VASP calculations with PBE gave the lattice parameter b, electronic permittivity and effective electron mass of the 7 crystals of space group Imma tabulated below.

| crystal | b (Å) | electronic relative permittivity | electron mass (mₑ) |
|---|---|---|---|
| MgZnGeO4 | 5.974 | 4.0 | 0.260 |
| MgZnSiO4 | 5.846 | 3.5 | 0.331 |
| CsAlSO | 7.317 | 3.6 | 0.336 |
| SrSnO3 | 8.160 | 4.5 | 0.346 |
| SrHfO3 | 8.183 | 4.4 | 0.586 |
| BaSrCl2F2 | 6.123 | 2.9 | 0.590 |
| SrTiO3 | 7.869 | 6.3 | 0.609 |

The electronic permittivity mostly follows the lattice parameter b, being higher in crystals whose lattice parameter b is larger. SrHfO3 is an exception: its lattice parameter b is larger than that of SrTiO3 (8.183 Å against 7.869 Å), yet its electronic permittivity is lower (4.4 against 6.3). SrTiO3 has the highest electronic permittivity in the table (6.3), BaSrCl2F2 the lowest electronic permittivity (2.9).